# Work function, mean nearest-neighbour distance and band gap of films that contain zinc

Here we list 12 films that contain zinc together with their work function, mean nearest-neighbour distance and band gap. The values are results of PBEsol calculations that we run in Quantum ESPRESSO 7.5.

```
crystal            crystal structure                     film  work function (eV)  mean nearest-neighbour distance (Å)  band gap (eV)
ZnSnSb2(001)                   P-4m2                    4.7 Å                4.66                                 2.88          0.000
VZn2Au(110)                   P4/mmm                    3.9 Å                4.47                                 2.57          0.000
Zr2ZnAl2Ni(010)                 C2/m                    5.7 Å                4.16                                 2.56          0.000
ZnNi(110)                     P4/mmm                    5.7 Å                4.63                                 2.43          0.000
ZnAl4Cu(101)                       –   8 Å, Zn at the surface                4.42                                 2.50          0.000
Mg3Zn2CdO6(10-10)                  –  10 Å, Cd at the surface                5.23                                 2.06          0.000
La2ZnCd(110)                       –  11 Å, Zn at the surface                3.14                                 3.20          0.000
TiZn3(111)                Cu3Au type                   11.1 Å                3.93                                 2.68          0.000
NaZnSb(100)                   P4/nmm                    6.6 Å                3.53                                 2.80          0.000
CaZnAg(001)                     C2/m                   15.9 Å                2.97                                 2.76          0.000
ZnAu(10-10)                NiAs type                    3.4 Å                4.31                                 2.49          0.000
ZnPbPN(11-20)                   P3m1                    7.5 Å                5.03                                 2.11          0.000
```

Of all crystals in the table, La2ZnCd(110) has the largest mean nearest-neighbour distance (3.20 Å) and Mg3Zn2CdO6(10-10) the smallest (2.06 Å). In most cases, a larger mean nearest-neighbour distance goes together with a smaller work function. One departure is seen for ZnSnSb2(001), whose mean nearest-neighbour distance of 2.88 Å is larger than the 2.56 Å of Zr2ZnAl2Ni(010), while its work function of 4.66 eV is larger than the 4.16 eV of Zr2ZnAl2Ni(010).